Calculations with r2SCAN+D3(BJ)-ATM, carried out in the unnamed plane-wave code, provide the change in volume per atom and maximum gap near the Fermi level of the 14 point defects in crystals that contain phosphorus listed in the table below.

```
crystal	crystal structure	defect	change in volume (%)	max. gap near the Fermi level (eV)
CdSiP2	I-42d	25% Zn	-2.7	1.6
In6AsP5	C222	Zn-doped, cell of 24 atoms	-2.2	1.0
Ga5As4P	Cm	Ge-doped, cell of 50 atoms	0.0	1.2
GaAlP2	P-4m2	Cd-doped, cell of 32 atoms	1.3	1.8
BP	wurtzite	Sb-doped, cell of 72 atoms	1.3	1.1
Al4SbAsP2	R3m	Te-doped, cell of 32 atoms	-0.5	0.9
Ga6AsP5	Cm	Zn-doped, cell of 36 atoms	-0.2	0.8
Be3P2	Ia-3	Cu-doped, cell of 40 atoms	0.2	1.1
Zn2Si2As3P	C2	Ga-doped, cell of 48 atoms	0.4	1.4
In6As5P	P3m1	Ga-doped, cell of 48 atoms	-0.9	0.3
RuP3	P-1	Sn-doped, cell of 48 atoms	1.7	1.0
Al2GaInAsP3	Cm	Zn-doped, cell of 48 atoms	-0.2	1.6
AlGaInP3	C222_1	Zn-doped, cell of 24 atoms	-0.2	1.8
Al5In2As4P3	R3m	Sn-doped, cell of 42 atoms	1.8	1.2
```

The maximum gap near the Fermi level does not appear to follow the change in volume per atom in any consistent way across this set of crystals. Averaged over the 5 crystals that contain aluminium, the maximum gap near the Fermi level is 1.5 eV. For the others, the mean is 1.1 eV.